### The transverse speed of sound, Young's modulus, longitudinal speed of sound and volume per atom of crystals that contain oxygen

Using PBEsol in the unnamed plane-wave code, the transverse speed of sound, Young's modulus, longitudinal speed of sound and volume per atom were calculated for 14 crystals that contain oxygen, and these values make up the table below.

| crystal | structure | transverse speed of sound (km/s) | Young's modulus (GPa) | longitudinal speed of sound (km/s) | volume per atom (Å³) |
|---|---|---|---|---|---|
| SbNO | I2_12_12_1 | 1.540 | 26 | 2.849 | 20.0 |
| Cs2Ge2O3 | R-3m | 2.102 | 50 | 3.447 | 23.2 |
| ScNbPb2O6 | Amm2 | 2.493 | 127 | 4.698 | 13.7 |
| Y6Al2O | Fm-3m | 2.979 | 105 | 5.110 | 23.5 |
| Lu3GaO6 | R-3 | 2.760 | 182 | 5.357 | 12.7 |
| CdSnO3 | R32 | 2.605 | 132 | 5.505 | 12.9 |
| TaMoCO | P3m1 | 2.939 | 272 | 5.875 | 10.7 |
| Th2SiGeO8 | I-4m2 | 2.847 | 152 | 5.944 | 13.8 |
| InWO4 | Cmmm | 3.099 | 212 | 6.064 | 12.0 |
| Ba2RuSnO6 | Fm-3m | 3.532 | 230 | 6.159 | 13.4 |
| Ir3RuO8 | Immm | 3.144 | 283 | 6.402 | 10.5 |
| BaTiO3 | cubic perovskite | 4.342 | 288 | 7.367 | 12.5 |
| Zr5TiO6 | P-6 | 4.242 | 310 | 7.445 | 12.2 |
| TiCrO3 | R3c | 3.646 | 183 | 7.784 | 9.7 |

There is a tendency in the table for a larger volume per atom to go together with a lower Young's modulus, even if not every crystal fits it. When BaTiO3 and TiCrO3 are compared, the tendency is reversed: BaTiO3 has the larger volume per atom, 12.5 Å³ against 9.7 Å³, yet its Young's modulus is higher, 288 GPa against 183 GPa.